This memo covers 7 sheets that contain oxygen. Their layer spacing, electron affinity and band gap were calculated with CP2K 2026.2 using PBE+D3, and the results are tabulated below.

```
crystal,form,layer spacing (Å),electron affinity (eV),band gap (eV)
ZnSn2O3,2 layers,4.10,3.01,1.22
PbO,2 layers,6.09,2.36,2.27
Bi2S2O,2 layers,14.04,4.48,0.71
AlClO,2 layers,7.86,2.13,5.73
SnO,4 layers,4.86,3.79,0.47
Ge2CO2,2 layers,6.32,6.05,1.55
AlHO2,3 layers,5.98,0.90,4.91
```

The data suggest that the band gap is generally smaller for crystals with a larger electron affinity. This does not hold for every pair. Ge2CO2 has the larger electron affinity (6.05 eV against 3.79 eV for SnO), yet its band gap is larger: 1.55 eV against 0.47 eV. For band gap, the extremes are AlClO at 5.73 eV and SnO at 0.47 eV, the former being the largest and the latter the smallest in the table.